Collected here are the minimum direct gap and effective electron mass of 8 crystals that contain gallium, as obtained from PBEsol+D3(BJ) calculations in SIESTA. Before these calculations, all structures were relaxed with PBE+D3(BJ). Unlike the other columns, the mean atomic mass is not calculated but follows directly from the formula.

| crystal | structure | minimum direct gap (eV) | electron mass (mₑ) | mean atomic mass (u) |
|---|---|---|---|---|
| Ga4Se3S | P3m1 | 0.854 | 0.123 | 68.5 |
| GaInSeS | Cm | 0.681 | 0.121 | 73.9 |
| Ga3In9TeSe6S5 | P31m | 0.544 | 0.098 | 83.5 |
| Ga3In3Se4S2 | Cm | 0.512 | 0.097 | 77.8 |
| Ga4Te2SeS | P3m1 | 0.434 | 0.109 | 80.6 |
| Ga4TeSe3 | P3m1 | 0.398 | 0.080 | 80.4 |
| GaInSe2 | P-3m1 | 0.368 | 0.072 | 85.6 |
| Ga3InTeSe3 | P3m1 | 0.326 | 0.070 | 86.1 |

On the whole, a larger minimum direct gap goes with a larger effective electron mass in this table. Ga3In9TeSe6S5 and Ga4Te2SeS run against this tendency: the minimum direct gap of Ga3In9TeSe6S5 is larger (0.544 eV against 0.434 eV), yet its effective electron mass is smaller (0.098 mₑ against 0.109 mₑ).

The 5 crystals that contain sulfur have a mean effective electron mass of 0.110 mₑ, the others one of 0.074 mₑ. At one end of the range lies Ga4Se3S, with an effective electron mass of 0.123 mₑ. At the other lies Ga3InTeSe3, with 0.070 mₑ.